We calculated the work function, band gap and surface energy of 13 films with (010) faces that contain tin with PBE, using GPAW. The values are collected below.

```
crystal,crystal structure,film,work function (eV),band gap (eV),surface energy (J/m²)
HfSnO4(010),Cmmm,3.4 Å,5.87,0.000,1.92
SiGe2Sn3C6(010),Cm,5.1 Å,4.81,0.000,1.62
Si2Ge2SnC(010),Imm2,5.8 Å,4.84,0.000,0.91
CuAuSn2(010),Imm2,16.0 Å,4.42,0.000,0.89
Ca2GeSn(010),Amm2,9.4 Å,3.47,0.000,0.84
CuPtSn2(010),Pnnm,7.1 Å,4.10,0.000,0.82
Cu2AgSn(010),P2_1/m,8.9 Å,4.48,0.000,0.69
Si3Ge3SnC(010),Cm,9.5 Å,4.54,0.000,0.68
Si3Ge4Sn2C(010),Cm,7.8 Å,4.52,0.000,0.62
InAgSn(010),Cm,6.4 Å,4.10,0.000,0.44
Ba2Sn(010),Pnma,5.7 Å,1.96,0.000,0.34
InSn(010),C2/m,11.3 Å,4.05,0.000,0.33
CuAuSn8(010),C222,5.9 Å,3.71,0.000,0.27
```

Across the table the surface energy ranges from 0.27 J/m² for CuAuSn8(010) to 1.92 J/m² for HfSnO4(010). Crystals with a higher surface energy mostly have a larger work function as well. The tendency does not hold for Ca2GeSn(010) and Si3Ge4Sn2C(010). With a surface energy of 0.84 J/m² against 0.62 J/m², Ca2GeSn(010) still has a work function of 3.47 eV, which is smaller than the 4.52 eV of Si3Ge4Sn2C(010).